Computed band gap, electron affinity and ionisation energy for a set of films with (11-20) faces that contain phosphorus

Using CP2K 2026.2 with PBE, we calculated the band gap, electron affinity and ionisation energy of 15 films with (11-20) faces that contain phosphorus. The table summarizes the values. The structures used here come from an earlier relaxation with PBEsol.

| crystal | crystal structure | film | band gap (eV) | electron affinity (eV) | ionisation energy (eV) |
|---|---|---|---|---|---|
| ScAl2P3(11-20) | P-6m2 | 3.6 Å | 0.5 | 4.712 | 5.248 |
| B2PN(11-20) | P3m1 | 10.1 Å | 0.5 | 4.093 | 4.583 |
| K4HgP2(11-20) | R-3m | 14.0 Å | 0.5 | 2.210 | 2.755 |
| GaAlP2(11-20) | R3m | 3.9 Å | 2.1 | 3.789 | 5.859 |
| Al2InAsP2(11-20) | P3m1 | 8.0 Å | 1.3 | 4.235 | 5.485 |
| LiCrPBr(11-20) | P3m1 | 5.3 Å | 0.4 | 4.388 | 4.751 |
| Al3As2P(11-20) | P3m1 | 4.0 Å | 2.1 | 3.872 | 5.923 |
| In3AsPN(11-20) | P3m1 | 8.0 Å | 0.7 | 4.482 | 5.159 |
| Al2AsP(11-20) | P3m1 | 15.7 Å | 1.6 | 3.878 | 5.460 |
| ScInPN(11-20) | R3m | 3.8 Å | 1.9 | 3.476 | 5.399 |
| Al2Ga3P4N(11-20) | R3m | 5.6 Å | 0.6 | 4.854 | 5.419 |
| Al2GaInP4(11-20) | R3m | 5.9 Å | 0.5 | 5.069 | 5.616 |
| Al2SbP(11-20) | P3m1 | 4.1 Å | 1.7 | 3.890 | 5.595 |
| AlInP2(11-20) | R3m | 4.0 Å | 2.1 | 3.873 | 5.961 |
| In3SbAsP(11-20) | P3m1 | 6.5 Å | 0.4 | 4.495 | 4.911 |

Splitting the table by whether the crystals contain aluminium gives 9 crystals with a mean band gap of 1.4 eV, and a mean of 0.7 eV for the rest. The band gap and the ionisation energy mostly move in the same direction. A crystal with a larger band gap usually also has a higher ionisation energy. Comparing ScInPN(11-20) with Al2GaInP4(11-20) shows an exception. The band gap of ScInPN(11-20) is larger (1.9 eV against 0.5 eV), while its ionisation energy is lower (5.399 eV against 5.616 eV).